Calculated Young's modulus, minimum direct gap and longitudinal speed of sound for 13 crystals of space group C222_1. Method PBEsol, program unnamed.

\begin{tabular}{lrrr}
\hline
crystal & Young's modulus (GPa) & minimum direct gap (eV) & longitudinal speed of sound (km/s) \\
\hline
NaLiAl2O4 & 110.25 & 4.1 & 7.324 \\
AlGa2Sb3 & 76.76 & 0.4 & 4.269 \\
GaPO4 & 48.57 & 4.6 & 3.902 \\
AlGa2Sb2As & 84.37 & 0.4 & 4.501 \\
AlIn2Sb3 & 59.98 & 0.2 & 3.830 \\
AlGa2AsN2 & 177.43 & 0.9 & 6.529 \\
AlB2Sb3 & 132.80 & 0.3 & 5.332 \\
NaLiAl2Se4 & 23.84 & 2.5 & 3.421 \\
SnSiO4 & 31.54 & 3.0 & 2.972 \\
NaLiAl2S4 & 33.02 & 3.4 & 5.045 \\
AlGa2AsP2 & 118.77 & 1.4 & 5.991 \\
NaLiGa2Se4 & 23.05 & 1.9 & 3.064 \\
AlGaInSb2P & 77.53 & 0.2 & 4.460 \\
\hline
\end{tabular}

Crystals with a higher Young's modulus mostly have a higher longitudinal speed of sound as well. Counterexample: Young's modulus of AlGa2Sb3 is higher than that of NaLiAl2S4 (76.76 GPa, 33.02 GPa), yet the longitudinal speed of sound of AlGa2Sb3 is lower (4.269 km/s, 5.045 km/s). One more deviation concerns AlB2Sb3 and NaLiAl2O4. Of the two, AlB2Sb3 has the higher Young's modulus, 132.80 GPa to 110.25 GPa. Its longitudinal speed of sound (5.332 km/s) is nevertheless lower than that of NaLiAl2O4 (7.324 km/s). AlGa2AsN2 has the highest Young's modulus in the table, 177.43 GPa. NaLiGa2Se4 has the lowest, 23.05 GPa. 3 crystals contain arsenic. Their mean Young's modulus is 126.86 GPa, against 61.73 GPa for the rest.